Table of crystals that contain oxygen with minimum optical phonon frequency and formation energy

For 14 crystals that contain oxygen I calculated the minimum optical phonon frequency and formation energy with MACE-MPA-0, using MACE 0.3.16, and collected the results in the table below.

```
crystal       structure  min. optical phonon at Γ (cm⁻¹)  formation energy (eV/atom)
CeAsO            P4/nmm                            75.79                       -2.19
Th2BiIO2           P4mm                            74.76                       -2.42
MgAg2C2O6           R-3                            53.20                       -1.46
LuIn2BiO6         P-3m1                            43.55                       -2.13
La2Ag2Si3O10     I4/mmm                            35.66                       -2.50
ZrHf2NbO8         P-4m2                           -36.23                       -3.34
ZrRuPb2O6          P4mm                           -47.91                       -1.82
Ca8ZnSnO10         R-3m                           -52.58                       -2.70
KTaAl2O6           P4mm                           -62.86                       -2.50
Mg4PdO6            R-3c                           -95.88                       -2.00
NaLaZr2O6        P4/mmm                           -97.17                       -3.25
BaAl2PbO6           R32                          -134.85                       -2.33
SiGeSn4O8          P3m1                          -152.05                       -1.59
Ga3ClO4          P4/mmm                          -183.18                       -1.41
```

The formation energy ranges from -3.34 eV/atom for ZrHf2NbO8 up to -1.41 eV/atom for Ga3ClO4. In this table I can't see any clear relation between formation energy and minimum optical phonon frequency. The mean formation energy is -2.80 eV/atom for the 3 crystals that contain zirconium and -2.11 eV/atom for all the others.

Keep in mind that a negative value among these phonon frequencies marks an imaginary frequency. When one shows up, the structure is not stable in this form.